**Films with (010) faces that contain molybdenum compared by surface energy and work function**

The table collects PBEsol results from VASP for the surface energy and work function of 8 films with (010) faces that contain molybdenum.

| crystal | crystal structure | film | surface energy (J/m²) | work function (eV) |
|---|---|---|---|---|
| Mo2Si3Ge(010) | Amm2 | 4.6 Å | 2.21 | 4.3 |
| W2MoSi5Ge(010) | Cm | 4.5 Å | 2.31 | 4.6 |
| NbMo(010) | Cmmm | 18.2 Å | 2.71 | 4.6 |
| WMoSi4(010) | Cmmm | 11.7 Å | 2.73 | 4.5 |
| TiMo2(010) | P2_1/m | 6.6 Å | 2.76 | 4.7 |
| FeMo(010) | Cmme | 6.3 Å | 2.84 | 4.7 |
| NbWMo(010) | Fmm2 | 6.8 Å | 3.15 | 4.8 |
| Pt2Mo(010) | Immm | 5.9 Å | 3.18 | 4.9 |

The largest work function belongs to Pt2Mo(010), with 4.9 eV. At the other end, the work function of Mo2Si3Ge(010) is smallest, with 4.3 eV. In most cases, the crystal with the larger work function also has the higher surface energy. Compared with WMoSi4(010), W2MoSi5Ge(010) has a larger work function (4.6 eV against 4.5 eV) but a lower surface energy (2.31 J/m² against 2.73 J/m²), contrary to the trend. Averaged over the 3 crystals that contain silicon, the work function is 4.5 eV, compared with 4.7 eV for the rest.